Results for point defects in crystals that contain lanthanum: maximum gap near the Fermi level, maximum atomic spin moment and change in volume per atom

For 12 point defects in crystals that contain lanthanum, the maximum gap near the Fermi level, maximum atomic spin moment and change in volume per atom were computed with the unnamed plane-wave code using PBEsol. The values are collected in the table below.

| crystal | crystal structure | defect | max. gap near the Fermi level (eV) | max. spin moment of an atom (μB) | change in volume (%) |
|---|---|---|---|---|---|
| La5YO9 | Cm | F-doped, cell of 30 atoms | 3.3 | 0.0 | 1.21 |
| CsLaS2 | R-3m | Cd-doped, cell of 28 atoms | 2.2 | 0.1 | −1.92 |
| Ba2LaTaO6 | R-3 | Hf-doped, cell of 40 atoms | 3.6 | 0.1 | 0.61 |
| LaCuO2 | R-3m | 25% Cd | 1.4 | 0.1 | 3.28 |
| LaLuY2O6 | P3m1 | Mg-doped, cell of 40 atoms | 3.9 | 0.2 | −0.25 |
| La2MgGeO6 | R-3 | Bi-doped, cell of 70 atoms | 2.1 | 0.2 | 3.02 |
| LaGaS2O | Pbcm | P-doped, cell of 40 atoms | 1.5 | 0.3 | 3.51 |
| LaVO4 | P2_1/c | Ti-doped, cell of 24 atoms | 3.3 | 0.3 | 1.19 |
| LaGaO3 | R-3c | 16.7% P | 1.2 | 0.4 | 23.83 |
| LaSc2RuO6 | R3 | P-doped, cell of 40 atoms | 0.9 | 0.7 | 3.39 |
| La2MgMnO6 | R-3 | Ca-doped, cell of 40 atoms | 1.7 | 2.5 | 2.75 |
| LaCO | C2/m | Gd-doped, cell of 24 atoms | 2.7 | 6.9 | −1.86 |

Crystals with a larger change in volume per atom tend to have a smaller maximum gap near the Fermi level. A comparison of Hf-doped Ba2LaTaO6 with Cd-doped CsLaS2 runs the other way. With 0.61 % against −1.92 %, the change in volume per atom of Hf-doped Ba2LaTaO6 is larger, while its maximum gap near the Fermi level, 3.6 eV against 2.2 eV, is larger. The largest maximum gap near the Fermi level in the table, 3.9 eV, belongs to Mg-doped LaLuY2O6, whereas P-doped LaSc2RuO6 has the smallest, 0.9 eV.